The table below lists the lattice parameter b, bulk modulus, shear modulus and lattice parameter c of 6 crystals of space group Pmmm, all calculated with SevenNet-0+D3(BJ) in SevenNet.

| crystal | b (Å) | bulk modulus (GPa) | shear modulus (GPa) | c (Å) |
|---|---|---|---|---|
| BaSrTiSnO6 | 5.70 | 155.72 | 92 | 5.73 |
| BaSrHfTiO6 | 5.73 | 170.81 | 99 | 5.73 |
| GeSnO4 | 6.55 | 200.38 | 95 | 6.59 |
| Hf4SiGeSn2O16 | 6.63 | 210.57 | 95 | 6.67 |
| SiGeSn2O8 | 6.46 | 214.62 | 103 | 6.54 |
| SnSiO4 | 6.41 | 226.10 | 110 | 6.44 |

If we separate out the 3 crystals that contain germanium, their mean lattice parameter c comes to 6.60 Å, while the rest average 5.97 Å. Crystals with a larger lattice parameter c mostly show a larger lattice parameter b too, even if a few do not follow this pattern.